# Crystals of space group I4/mmm: band gaps

Using LDA as implemented in FLEUR MaX-R8.1, the band gaps of 7 crystals of space group I4/mmm were calculated. The results are shown below. Structural relaxation had been done earlier, with r2SCAN+D3(BJ). The mean atomic mass is not a result of the calculations but follows directly from the formula.

```
crystal  mean atomic mass (u)  band gap (eV)
Ti2CS2                   34.4          0.000
AuCl                    116.2          0.000
Zr2CS2                   51.7          0.000
HgF                     109.8          1.231
HgI                     163.7          1.317
HgBr                    140.2          1.718
HgCl                    118.0          2.195
```

Moving one element down its group gives the series HgF 1.231 eV, HgCl 2.195 eV, HgBr 1.718 eV, HgI 1.317 eV, and along it the band gap changes direction. Taken as a whole, the table shows a tendency for the band gap to be larger in crystals whose mean atomic mass is higher.

Not every pair follows the pattern. For HgI and HgCl, the mean atomic masses are 163.7 u and 118.0 u, so HgI has the higher mean atomic mass, yet the band gaps are 1.317 eV and 2.195 eV, and the band gap of HgI is the smaller one. Averaged over the 4 crystals that contain mercury, the band gap is 1.615 eV, compared with 0.000 eV for the rest. AuCl and HgCl differ little in mean atomic mass (116.2 u and 118.0 u) but clearly in band gap (0.000 eV and 2.195 eV). It is common for LDA to give band gaps that are smaller than measured ones.